**Table of band gap, ionisation energy and electron affinity, films with (111) faces**

Calculations with PBE in VASP were carried out for 7 films with (111) faces. The table gives the resulting band gap, ionisation energy and electron affinity. Prior to these calculations, all structures had been relaxed using PBEsol.

\begin{tabular}{lrrrrr}
\hline
crystal & crystal structure & film & band gap (eV) & ionisation energy (eV) & electron affinity (eV) \\
\hline
Ag2O(111) & – & 11 Å, O at the surface & 0.41 & 4.97 & 4.558 \\
Cu2O(111) & Pn-3m & 7.3 Å & 0.60 & 4.83 & 4.228 \\
Ag8SO3(111) & – & 11 Å, S at the surface & 0.65 & 5.14 & 4.486 \\
Ag8SeO3(111) & – & 11 Å, Se at the surface & 0.67 & 5.04 & 4.375 \\
Cs2TiCl6(111) & Fm-3m & 5.9 Å & 2.40 & 6.65 & 4.245 \\
Cs2HfCl6(111) & Fm-3m & 11.9 Å & 4.29 & 6.82 & 2.529 \\
SrF2(111) & fluorite & 13.3 Å & 6.46 & 7.70 & 1.244 \\
\hline
\end{tabular}

The largest electron affinity in the table belongs to Ag2O(111), at 4.558 eV. The smallest belongs to SrF2(111), at 1.244 eV. A larger electron affinity generally goes together with a smaller band gap in this table. Comparing Ag8SeO3(111) with Cu2O(111) gives a counterexample. The electron affinity is larger for Ag8SeO3(111) (4.375 eV against 4.228 eV), while the band gap is larger (0.67 eV against 0.60 eV). For the 4 entries that contain oxygen, the electron affinity averages 4.412 eV. The remaining entries average 2.673 eV.